### Calculated mean nearest-neighbour distance and density of states near the Fermi level of films with (110) faces

For 16 films with (110) faces, the mean nearest-neighbour distance and density of states near the Fermi level were calculated with PBEsol using VASP, and the values are given below.

```json
[
  {"crystal": "LiAg(110)", "crystal structure": "–", "film": "10 Å, Ag at the surface", "mean nearest-neighbour distance (Å)": 2.575, "DOS within 0.2 eV of the Fermi level (states/eV per atom)": 0.3},
  {"crystal": "DyPtBi(110)", "crystal structure": "half-Heusler", "film": "4.7 Å", "mean nearest-neighbour distance (Å)": 2.709, "DOS within 0.2 eV of the Fermi level (states/eV per atom)": 2.4},
  {"crystal": "CdAgSb(110)", "crystal structure": "half-Heusler", "film": "11.6 Å", "mean nearest-neighbour distance (Å)": 2.800, "DOS within 0.2 eV of the Fermi level (states/eV per atom)": 0.4},
  {"crystal": "MnFeNi2(110)", "crystal structure": "Pmmm", "film": "6.0 Å", "mean nearest-neighbour distance (Å)": 2.427, "DOS within 0.2 eV of the Fermi level (states/eV per atom)": 1.2},
  {"crystal": "CaHg(110)", "crystal structure": "–", "film": "10 Å, Hg at the surface", "mean nearest-neighbour distance (Å)": 3.168, "DOS within 0.2 eV of the Fermi level (states/eV per atom)": 0.8},
  {"crystal": "Fe3Co(110)", "crystal structure": "P4/mmm", "film": "7.9 Å", "mean nearest-neighbour distance (Å)": 2.387, "DOS within 0.2 eV of the Fermi level (states/eV per atom)": 0.8},
  {"crystal": "Li2InNi(110)", "crystal structure": "F-43m", "film": "4.3 Å", "mean nearest-neighbour distance (Å)": 2.538, "DOS within 0.2 eV of the Fermi level (states/eV per atom)": 0.5},
  {"crystal": "ZrN(110)", "crystal structure": "rock salt", "film": "4.8 Å", "mean nearest-neighbour distance (Å)": 2.210, "DOS within 0.2 eV of the Fermi level (states/eV per atom)": 0.6},
  {"crystal": "Ti(110)", "crystal structure": "fcc", "film": "10.0 Å", "mean nearest-neighbour distance (Å)": 2.770, "DOS within 0.2 eV of the Fermi level (states/eV per atom)": 1.6},
  {"crystal": "WSiGe(110)", "crystal structure": "I4mm", "film": "4.6 Å", "mean nearest-neighbour distance (Å)": 2.533, "DOS within 0.2 eV of the Fermi level (states/eV per atom)": 0.9},
  {"crystal": "LiPd2Ge(110)", "crystal structure": "Heusler", "film": "6.4 Å", "mean nearest-neighbour distance (Å)": 2.515, "DOS within 0.2 eV of the Fermi level (states/eV per atom)": 0.5},
  {"crystal": "Al4CoRh2Ru(110)", "crystal structure": "P4mm", "film": "8.3 Å", "mean nearest-neighbour distance (Å)": 2.493, "DOS within 0.2 eV of the Fermi level (states/eV per atom)": 0.6},
  {"crystal": "ScTaFeRu(110)", "crystal structure": "P4mm", "film": "4.4 Å", "mean nearest-neighbour distance (Å)": 2.459, "DOS within 0.2 eV of the Fermi level (states/eV per atom)": 1.3},
  {"crystal": "Li5Mg2(110)", "crystal structure": "–", "film": "11 Å, Mg at the surface", "mean nearest-neighbour distance (Å)": 3.022, "DOS within 0.2 eV of the Fermi level (states/eV per atom)": 0.5},
  {"crystal": "TiW6(110)", "crystal structure": "C2/m", "film": "8.6 Å", "mean nearest-neighbour distance (Å)": 2.608, "DOS within 0.2 eV of the Fermi level (states/eV per atom)": 0.8},
  {"crystal": "CoSi2(110)", "crystal structure": "fluorite", "film": "3.8 Å", "mean nearest-neighbour distance (Å)": 2.268, "DOS within 0.2 eV of the Fermi level (states/eV per atom)": 0.6}
]
```

In this set, the density of states near the Fermi level and the mean nearest-neighbour distance appear to be unrelated. Of all entries, DyPtBi(110) has the highest density of states near the Fermi level, at 2.4 states/eV per atom, while LiAg(110) has the lowest, at 0.3 states/eV per atom.